For 10 crystals that contain bromine, I calculated the mean nearest-neighbour distance and formation energy with PET-OMat-S in UPET. The results are in the table below.

| crystal | mean nearest-neighbour distance (Å) | formation energy (eV/atom) |
|---|---|---|
| Rb3BrCl2 (P-3m1) | 3.478 | −1.954 |
| La3GaBr3 (Pm-3m) | 3.070 | −1.508 |
| Rb4CuAsBr3 (P-6m2) | 3.189 | −1.169 |
| KHgBr3 (R3c) | 2.897 | −1.071 |
| KGe2Br5 (I4/mcm) | 2.711 | −0.998 |
| Ca2Si2As2PBr3 (Cm) | 2.547 | −0.702 |
| MgHgAsBr (R3m) | 2.593 | −0.477 |
| In2Ni3PBr (R3m) | 2.353 | −0.237 |
| CuAuBr2 (P3m1) | 2.461 | −0.155 |
| Ni2PBr (P-4m2) | 2.252 | −0.106 |

At 3.478 Å, the mean nearest-neighbour distance of Rb3BrCl2 is the largest in the table. That of Ni2PBr, at 2.252 Å, is the smallest. There is a general tendency for the mean nearest-neighbour distance to be smaller where the formation energy is higher. An exception can be seen in Rb4CuAsBr3, whose formation energy (−1.169 eV/atom) is higher than that of La3GaBr3 (−1.508 eV/atom), while its mean nearest-neighbour distance (3.189 Å) is larger than that of La3GaBr3 (3.070 Å).

The calculations do not establish that all of these crystals can be made. Some of them have so far been described only on paper.